Calculated with r2SCAN in the unnamed plane-wave code, the lattice parameter a and density of 13 crystals with the rock-salt structure are set out below. The mean atomic mass is not a calculated result but follows from the formula.

| crystal | a (Å) | mean atomic mass (u) | density (g/cm³) |
|---|---|---|---|
| NbN | 4.411 | 53.46 | 8.3 |
| LaBi | 6.662 | 173.94 | 7.8 |
| FeGe | 5.022 | 64.24 | 6.7 |
| NaI | 6.460 | 74.95 | 3.7 |
| CsH | 6.383 | 66.96 | 3.4 |
| SrO | 5.160 | 51.81 | 5.0 |
| PdGe | 5.166 | 89.53 | 8.6 |
| CaO | 4.795 | 28.04 | 3.4 |
| TiC | 4.328 | 29.94 | 4.9 |
| YSe | 5.760 | 83.94 | 5.8 |
| EuO | 5.047 | 83.98 | 8.7 |
| CdO | 4.706 | 64.20 | 8.2 |
| MgO | 4.204 | 20.15 | 3.6 |

Where the lattice parameter a is larger, the mean atomic mass is generally higher too. The tendency does not hold for NaI and PdGe. Here the crystal with the larger lattice parameter a, NaI (6.460 Å against 5.166 Å), has the lower mean atomic mass (74.95 u against 89.53 u). The lattice parameter a grows with every step down the group, as the series MgO 4.204 Å, CaO 4.795 Å, SrO 5.160 Å shows. The lattice parameter a ranges from 4.204 Å for MgO to 6.662 Å for LaBi.